These are my PBEsol results from VASP for 9 crystals that contain fluorine, listing the transverse speed of sound and shear modulus of each.

<table>
<tr><th>crystal</th><th>transverse speed of sound (km/s)</th><th>shear modulus (GPa)</th></tr>
<tr><td>LiMgF3 (cubic perovskite)</td><td>4.102</td><td>42.8</td></tr>
<tr><td>Na2YSe2F (Cmmm)</td><td>2.607</td><td>24.9</td></tr>
<tr><td>Na3LiF4 (Pm-3m)</td><td>3.578</td><td>35.1</td></tr>
<tr><td>LiLuF4 (P2/c)</td><td>1.986</td><td>24.9</td></tr>
<tr><td>CsKGeF6 (P3m1)</td><td>1.523</td><td>8.8</td></tr>
<tr><td>NaAgAu2F8 (I422)</td><td>1.570</td><td>16.2</td></tr>
<tr><td>KFeF3 (cubic perovskite)</td><td>2.820</td><td>29.4</td></tr>
<tr><td>Cs3HF2 (Immm)</td><td>1.492</td><td>9.8</td></tr>
<tr><td>ScH2F (P4/mmm)</td><td>3.819</td><td>26.6</td></tr>
</table>

The shear modulus and the transverse speed of sound follow each other fairly well: a higher shear modulus mostly means a higher transverse speed of sound, with some exceptions. One case that doesn't fit is Na3LiF4 compared with ScH2F. The shear modulus of Na3LiF4 is 35.1 GPa and that of ScH2F is 26.6 GPa, but the transverse speed of sound of Na3LiF4 (3.578 km/s) is lower than the 3.819 km/s of ScH2F. The transverse speed of sound ranges from 1.492 km/s for Cs3HF2 up to 4.102 km/s for LiMgF3. Averaged over the 3 crystals that contain lithium, the transverse speed of sound is 3.222 km/s. For the rest it is 2.305 km/s.